### Table of band gaps for crystals that contain sulfur

Band gaps, calculated with MN15-L in VASP 6.6.1, for 9 crystals that contain sulfur. Values are below. Geometry came from an earlier relaxation with r2SCAN, not with the method used here. Mean atomic mass here is a formula value, not an output of the runs.

| crystal | band gap (eV) | mean atomic mass (u) |
|---|---|---|
| Hg2PbS3 (P-3m1) | 0.00 | 117 |
| BaPtS3 (P6_3/mmc) | 1.16 | 86 |
| BaPdS3 (P6_3/mmc) | 0.57 | 68 |
| Cu3AsSe3S (R3m) | 0.00 | 67 |
| GaInS2 (I4/mcm) | 0.00 | 62 |
| AgGaS2 (I4/mcm) | 0.77 | 60 |
| CdSO4 (Cmcm) | 4.06 | 35 |
| CaSO4 (Cmcm) | 5.28 | 23 |
| MgSO4 (Cmcm) | 6.78 | 20 |

Crystals with a higher mean atomic mass mostly have a smaller band gap. Not without exceptions. BaPtS3 and GaInS2 go against this. Mean atomic mass: 86 u for BaPtS3, 62 u for GaInS2. Band gap: 1.16 eV for BaPtS3, 0.00 eV for GaInS2. So BaPtS3 has the higher mean atomic mass but the larger band gap. Split the table. The 3 crystals that contain oxygen have a mean band gap of 5.37 eV. The remaining ones have 0.42 eV.